## Films with (010) faces that contain molybdenum: mean nearest-neighbour distance and surface energy

This page gathers mean nearest-neighbour distance and surface energy for 13 films with (010) faces that contain molybdenum. None of these numbers are measured. They come from EAM calculations run in LAMMPS.

```json
[
  {"crystal": "W3Mo2(010)", "crystal structure": "Fmmm", "film": "4.4 Å", "mean nearest-neighbour distance (Å)": 2.697, "surface energy (J/m²)": 2.4},
  {"crystal": "W2Mo3(010)", "crystal structure": "Fmmm", "film": "4.4 Å", "mean nearest-neighbour distance (Å)": 2.693, "surface energy (J/m²)": 2.3},
  {"crystal": "TiTaMo2(010)", "crystal structure": "Imm2", "film": "6.7 Å", "mean nearest-neighbour distance (Å)": 2.745, "surface energy (J/m²)": 2.0},
  {"crystal": "Ta2W2Mo(010)", "crystal structure": "Fmm2", "film": "4.6 Å", "mean nearest-neighbour distance (Å)": 2.716, "surface energy (J/m²)": 2.2},
  {"crystal": "TiMo2(010)", "crystal structure": "P2_1/m", "film": "11.0 Å", "mean nearest-neighbour distance (Å)": 2.708, "surface energy (J/m²)": 1.9},
  {"crystal": "Ta3WMo2(010)", "crystal structure": "Amm2", "film": "6.4 Å", "mean nearest-neighbour distance (Å)": 2.737, "surface energy (J/m²)": 2.5},
  {"crystal": "Ta2Mo3(010)", "crystal structure": "Fmmm", "film": "4.6 Å", "mean nearest-neighbour distance (Å)": 2.712, "surface energy (J/m²)": 2.1},
  {"crystal": "W4Mo(010)", "crystal structure": "Fmmm", "film": "9.0 Å", "mean nearest-neighbour distance (Å)": 2.718, "surface energy (J/m²)": 2.5},
  {"crystal": "W3Mo(010)", "crystal structure": "Immm", "film": "6.7 Å", "mean nearest-neighbour distance (Å)": 2.717, "surface energy (J/m²)": 2.5},
  {"crystal": "TaW3Mo(010)", "crystal structure": "Fmm2", "film": "6.7 Å", "mean nearest-neighbour distance (Å)": 2.731, "surface energy (J/m²)": 2.4},
  {"crystal": "WMo(010)", "crystal structure": "Imma", "film": "4.4 Å", "mean nearest-neighbour distance (Å)": 2.690, "surface energy (J/m²)": 2.4},
  {"crystal": "AlMo3(010)", "crystal structure": "Immm", "film": "4.4 Å", "mean nearest-neighbour distance (Å)": 2.721, "surface energy (J/m²)": 1.6},
  {"crystal": "TaWMo3(010)", "crystal structure": "Cm", "film": "4.5 Å", "mean nearest-neighbour distance (Å)": 2.690, "surface energy (J/m²)": 2.2}
]
```

Sorting by surface energy does not bring any clear order into mean nearest-neighbour distance for this set. Taking only the 9 crystals that contain tungsten, the mean surface energy comes to 2.4 J/m². The rest of the table gives 1.9 J/m².